Calculations with revPBE in SIESTA 5.4.2 provided the density of states at the Fermi level and volume per atom of the 7 crystals that contain molybdenum in the table.

| crystal | DOS at the Fermi level (states/eV per atom) | volume per atom (Å³) |
|---|---|---|
| MoSi2 (I4/mmm) | 0.1 | 13.70 |
| MoSi2 (fluorite) | 0.8 | 16.97 |
| MoSi2 (P6/mmm) | 0.5 | 14.21 |
| MoSb (CsCl type) | 0.9 | 18.98 |
| MoN (P6_3/mmc) | 0.4 | 10.20 |
| InMo (CsCl type) | 1.1 | 18.81 |
| FeMo (CsCl type) | 0.8 | 13.98 |

Among the listed crystals, the volume per atom is largest for MoSb (18.98 Å³) and smallest for MoN (10.20 Å³). In general, the volume per atom is larger where the density of states at the Fermi level is higher. MoN and MoSi2 (I4/mmm) do not follow this trend. MoN has the higher density of states at the Fermi level (0.4 states/eV per atom against 0.1 states/eV per atom), but its volume per atom is smaller (10.20 Å³ against 13.70 Å³).